## Crystals of space group P-43m and their calculated elastic constant C44, estimated Vickers hardness and elastic constant C11

The elastic constant C44, estimated Vickers hardness and elastic constant C11 of 12 crystals of space group P-43m, calculated at the PET-MAD-S 1.6 level with UPET, are listed in the table.

```
crystal	C44 (GPa)	estimated Vickers hardness (GPa)	C11 (GPa)
GaIn3Sb4	29	3.3	63
In4As3P	35	3.8	79
In4SbP3	35	4.0	81
In4AsP3	39	4.3	86
In4AsN3	56	6.2	140
Si7Sn	58	7.1	125
Si7Ge	67	8.2	138
Si7C	82	10.1	171
Al4PN3	135	15.3	256
B4SbAs3	130	16.3	233
GaB3P4	132	16.9	256
InB3N4	129	19.8	466
```

Among the crystals listed, InB3N4 exhibits the highest elastic constant C11, at 466 GPa, while GaIn3Sb4 exhibits the lowest, at 63 GPa. Crystals with a higher elastic constant C11 tend to show a higher estimated Vickers hardness as well.

An exception is provided by In4AsN3 and Si7Sn: In4AsN3 has the higher elastic constant C11 (140 GPa against 125 GPa), yet its estimated Vickers hardness is lower (6.2 GPa against 7.1 GPa). A mean elastic constant C11 of 318 GPa is found for the 3 crystals that contain boron, and of 127 GPa for the others.